## Calculated electron–phonon coupling constant, maximum zone-centre phonon frequency without LO shift and density of crystals of three elements

The table lists the electron–phonon coupling constant, maximum zone-centre phonon frequency without LO shift and density of 8 crystals of three elements, as calculated at the PBEsol level with the unnamed plane-wave code. Unlike the other quantities, the mean atomic mass follows from the composition alone and was not obtained from the calculations.

| crystal | electron–phonon coupling λ | mean atomic mass (u) | max. phonon at Γ, no LO shift (cm⁻¹) | density (g/cm³) |
|---|---|---|---|---|
| WMoC (I-4m2) | 0.458 | 97.3 | 764.0 | 13.316 |
| V2GeC (R3m) | 0.400 | 46.6 | 691.1 | 6.741 |
| HfTiN2 (P4/nmm) | 1.018 | 63.6 | 631.5 | 10.057 |
| TiTaRe2 (P4mm) | 0.269 | 150.3 | 306.7 | 16.210 |
| NbVMo2 (P4/mmm) | 0.294 | 83.9 | 283.6 | 9.173 |
| TaW5Mo2 (I4/mmm) | 0.233 | 161.5 | 261.6 | 16.984 |
| Ga2SbP (R-3m) | 1.257 | 73.0 | 191.1 | 6.163 |
| BaGa3Pt (I4mm) | 0.609 | 108.3 | 185.4 | 8.459 |

A larger electron–phonon coupling constant is, in most cases, accompanied by a lower density. A departure from this tendency is seen for HfTiN2 and V2GeC. Although the electron–phonon coupling constant of HfTiN2 (1.018) is larger than that of V2GeC (0.400), its density is higher, at 10.057 g/cm³ against 6.741 g/cm³. For the 3 entries that contain molybdenum, the electron–phonon coupling constant averages 0.328. The remaining entries average 0.711. The extremes of the electron–phonon coupling constant are given by Ga2SbP with 1.257 at the upper end and by TaW5Mo2 with 0.233 at the lower end.